Table of Fermi velocity and degree of spin polarisation near the Fermi level for crystals of space group F-43m

We calculated the Fermi velocity and degree of spin polarisation near the Fermi level of 10 crystals of space group F-43m with PBEsol in FLEUR. The results are collected in the table. Unlike the other columns, the mean atomic mass requires no calculation beyond the formula.

```
crystal   mean Fermi velocity (×10⁵ m/s)  degree of spin polarisation (%)  mean atomic mass (u)
CoAg2Sn                              4.3                               40                  98.3
MgMn2Co                              1.5                               21                  48.3
Mn2CoGe                              1.2                               98                  60.4
MnNiRhGe                             3.5                               33                  72.3
MnNiPdGe                             4.8                               19                  73.2
ErYCdAg                              0.7                               86                 119.1
AlCoAgPt                             3.2                               46                  97.2
MnGaNiPt                             4.7                               29                  94.6
AlCoCuIr                             2.7                               59                  85.4
Ti2TaW                               3.6                                0                 115.1
```

In this set, Ti2TaW has the lowest degree of spin polarisation near the Fermi level, 0 %, and Mn2CoGe the highest, 98 %. In general, the Fermi velocity is lower where the degree of spin polarisation near the Fermi level is higher. The tendency fails for CoAg2Sn and MgMn2Co. Although CoAg2Sn has the higher degree of spin polarisation near the Fermi level, 40 % against 21 %, its Fermi velocity of 4.3 ×10⁵ m/s is higher than the 1.5 ×10⁵ m/s of MgMn2Co.